### Comparison of elemental crystals by Fermi velocity and density of states near the Fermi level

We calculate Fermi velocity and density of states near the Fermi level for 10 elemental crystals with WC, using GPAW, and list them below. Structure relaxation precedes these calculations and uses r2SCAN.

\begin{tabular}{lrrr}
\hline
crystal & structure & mean Fermi velocity (×10⁵ m/s) & DOS within 0.2 eV of the Fermi level (states/eV per atom) \\
\hline
Ti & hcp & 2.486 & 1.18 \\
Pt & hcp & 3.821 & 1.85 \\
La & fcc & 3.948 & 1.93 \\
Pt & fcc & 4.241 & 1.82 \\
Cr & bcc & 5.340 & 0.70 \\
Pt & bcc & 6.663 & 0.99 \\
Mo & bcc & 7.856 & 0.63 \\
Cu & hcp & 9.617 & 0.33 \\
Mg & fcc & 10.936 & 0.47 \\
Ag & fcc & 14.021 & 0.27 \\
\hline
\end{tabular}

The density of states near the Fermi level ranges from 0.27 states/eV per atom for Ag to 1.93 states/eV per atom for La. Sorting by density of states near the Fermi level roughly reverses the order by Fermi velocity: the higher the density of states near the Fermi level, the lower the Fermi velocity, on the whole. Exceptions exist, among them La and Ti. The density of states near the Fermi level of La is higher (1.93 states/eV per atom versus 1.18 states/eV per atom), while its Fermi velocity is higher (3.948 ×10⁵ m/s versus 2.486 ×10⁵ m/s). The 3 crystals that contain platinum have a mean density of states near the Fermi level of 1.55 states/eV per atom, the rest 0.79 states/eV per atom.